**Table: band gap, volume per atom, density and formation energy of crystals that contain zinc**

Calculated band gap, volume per atom, density and formation energy for 8 crystals that contain zinc are tabulated here. Method: PBEsol, program: unnamed code.

<table>
<tr><th>crystal</th><th>band gap (eV)</th><th>volume per atom (Å³)</th><th>density (g/cm³)</th><th>formation energy (eV/atom)</th></tr>
<tr><td>HfZn3AlGa2 (P1)</td><td>0.00</td><td>17.5</td><td>7.349</td><td>-0.1780</td></tr>
<tr><td>ZnSnBiP (I2_12_12_1)</td><td>0.00</td><td>27.5</td><td>6.390</td><td>0.0221</td></tr>
<tr><td>Zn5PbTe5Se (P3m1)</td><td>0.18</td><td>29.2</td><td>5.928</td><td>-0.3552</td></tr>
<tr><td>SrZn2Sb2 (P-3m1)</td><td>0.00</td><td>26.4</td><td>5.816</td><td>-0.4675</td></tr>
<tr><td>Zn5Cd2Te6S (R3m)</td><td>0.21</td><td>28.3</td><td>5.654</td><td>-0.3988</td></tr>
<tr><td>Zn5Te3S2 (R3m)</td><td>0.30</td><td>24.3</td><td>5.282</td><td>-0.5000</td></tr>
<tr><td>ZnCd3S4 (P-43m)</td><td>1.21</td><td>23.2</td><td>4.748</td><td>-0.6810</td></tr>
<tr><td>MgZn2Se2S (Cmc2_1)</td><td>1.96</td><td>22.5</td><td>4.252</td><td>-0.9027</td></tr>
</table>

In most cases a higher formation energy comes with a higher density. ZnSnBiP and HfZn3AlGa2 run against this: ZnSnBiP has the higher formation energy (0.0221 eV/atom against -0.1780 eV/atom), yet its density is lower, 6.390 g/cm³ against 7.349 g/cm³. Mean formation energy: -0.6206 eV/atom for the 4 crystals that contain sulfur, -0.2447 eV/atom for the rest. ZnSnBiP has the highest formation energy (0.0221 eV/atom), MgZn2Se2S the lowest (-0.9027 eV/atom).

As is usual for PBEsol, the calculated band gaps tend to fall short of measured ones.